### Change in volume per atom and substitution energy of germanium-doped crystals

We calculated the change in volume per atom and substitution energy of 9 germanium-doped crystals with PET-OMat-S in UPET, and the results are listed below.

```
crystal    crystal structure                      defect  change in volume (%)  substitution energy (eV)
Cr3Ga                  Pm-3n  Ge-doped, cell of 32 atoms                 −0.28                     −0.61
Ti3AlCo4               Im-3m  Ge-doped, cell of 32 atoms                  0.04                      0.63
LiFeAs                P4/nmm  Ge-doped, cell of 24 atoms                  0.11                      0.66
AlInAsP                   Pm  Ge-doped, cell of 24 atoms                  0.43                      1.41
Al2GaInN4                 Pm  Ge-doped, cell of 32 atoms                  0.48                      3.06
Co4NiSi10               R-3m  Ge-doped, cell of 45 atoms                  0.59                      0.53
Ga3AlN4                 P3m1  Ge-doped, cell of 32 atoms                  0.63                      3.21
HfTiN2                  Pmmn  Ge-doped, cell of 32 atoms                  1.68                      5.35
C                    diamond  Ge-doped, cell of 54 atoms                  3.59                      6.68
```

- The change in volume per atom ranges from −0.28 % for Ge-doped Cr3Ga up to 3.59 % for Ge-doped C.
- The change in volume per atom and the substitution energy mostly go up together in this table: a larger change in volume per atom usually comes with a higher substitution energy.
- Not every crystal fits, though. Ge-doped Co4NiSi10 has a larger change in volume per atom than Ge-doped LiFeAs (0.59 % against 0.11 %), yet a lower substitution energy (0.53 eV against 0.66 eV).

We treat the defects as neutral, with energies given for exchange of atoms with the pure elements.